Each row is one of 6 crystals that contain nickel, with its calculated volume per atom, Fermi velocity, density of states near the Fermi level and maximum atomic spin moment. The method was PBE, and the program was VASP.

```
crystal               volume per atom (Å³)  mean Fermi velocity (×10⁵ m/s)  DOS within 0.2 eV of the Fermi level (states/eV per atom)  max. spin moment of an atom (μB)
MnGaNiSn (F-43m)                      16.3                             4.2                                                      0.481                               3.6
Fe2Ni (antifluorite)                  13.8                             2.6                                                      1.146                               2.8
Ni2PdPt (R3m)                         13.5                             2.8                                                      1.516                               0.8
Ni3Pd (P-6m2)                         12.2                             1.9                                                      2.129                               0.7
Fe2Ni (P-3m1)                         11.5                             2.7                                                      1.223                               2.6
MnFe2Ni (P2/m)                        10.9                             2.3                                                      1.544                               1.9
```

Sort the rows by density of states near the Fermi level, and the maximum atomic spin moment mostly falls. Exceptions exist. Take MnFe2Ni: its density of states near the Fermi level, 1.544 states/eV per atom, is higher than that of Ni2PdPt, 1.516 states/eV per atom. Yet its maximum atomic spin moment, 1.9 μB, is larger than that of Ni2PdPt, 0.8 μB. The density of states near the Fermi level of Ni3Pd is the highest here, at 2.129 states/eV per atom. That of MnGaNiSn is the lowest, at 0.481 states/eV per atom.